## Calculated maximum shift of a host atom and density of states near the Fermi level for point defects in crystals that contain ruthenium

The table lists the maximum shift of a host atom and density of states near the Fermi level of 9 point defects in crystals that contain ruthenium, calculated with PBEsol in VASP.

| crystal | crystal structure | defect | max. shift of a host atom (Å) | DOS within 0.4 eV of the Fermi level (states/eV per atom) |
|---|---|---|---|---|
| Ru3Sb | Cu3Au type | Sb-on-Ru antisite, cell of 32 atoms | 0.181 | 1.35 |
| Pt5Ru3 | C2/m | Ru vacancy (next to 5 Pt and 7 Ru), cell of 23 atoms | 0.056 | 1.12 |
| ZnRu2Ge | P4/mmm | Zn-on-Ge antisite, cell of 32 atoms | 0.051 | 0.94 |
| NbIrRu2 | P4/mmm | Ru-on-Ir antisite, cell of 32 atoms | 0.010 | 0.91 |
| TiNbAl2Ru4 | P4/mmm | Ti-on-Al antisite (site 2 of 2), cell of 32 atoms | 0.035 | 0.52 |
| ZrRuP | P-62m | Ru-on-P antisite (next to 6 Ru and 3 Zr), cell of 27 atoms | 0.150 | 0.51 |
| Al4CuRu | P4/mmm | Al interstitial, cell of 25 atoms | 0.124 | 0.41 |
| Al6Cu2Ru | P-3m1 | Al-on-Ru antisite, cell of 36 atoms | 0.165 | 0.34 |
| Ga2RhRu | Heusler | Ga-on-Ru antisite, cell of 32 atoms | 0.095 | 0.27 |

The data give no clear connection between density of states near the Fermi level and maximum shift of a host atom. Crystals that contain aluminium, 3 in total, average 0.42 states/eV per atom in density of states near the Fermi level, compared with 0.85 states/eV per atom for the remaining ones.